# Band gap and surface energy for a set of films that contain antimony

We calculated the band gap and surface energy of 12 films that contain antimony with LDA in GPAW 26.7.0 and give the results in the table.

```
crystal,crystal structure,film,band gap (eV),surface energy (J/m²)
AlInSbP(11-20),R3m,4.2 Å,1.637,0.5
B2SbAs(11-20),R3m,5.3 Å,0.000,1.5
Sb4Te3Se3(010),Cm,4.1 Å,1.184,0.3
TaNbSb2(100),Imm2,7.3 Å,0.000,2.1
SrLiSb(010),Pnma,4.7 Å,0.704,0.7
SrAlAg2Sb(100),I4mm,4.4 Å,0.000,0.9
LiSbSe2(010),Cm,5.6 Å,0.229,0.3
ZnSnSb2(110),I-42d,6.6 Å,0.000,0.6
Al2InSb2As(100),I-4m2,6.4 Å,0.000,0.7
GaAlSb2(11-20),R3m,8.6 Å,0.608,0.7
AlInSbAs(11-20),P3m1,4.3 Å,1.531,0.5
BiSb(11-20),R3m,6.6 Å,0.148,0.6
```

Split by whether they contain indium, the crystals give mean band gaps of 1.056 eV (the 3 that do) and 0.319 eV (the rest). On the whole, the surface energy falls as the band gap rises: where the band gap is larger, the surface energy tends to be lower. One case against the tendency: SrLiSb(010) has a band gap of 0.704 eV and ZnSnSb2(110) one of 0.000 eV, but the surface energy of SrLiSb(010) (0.7 J/m²) is higher than that of ZnSnSb2(110) (0.6 J/m²).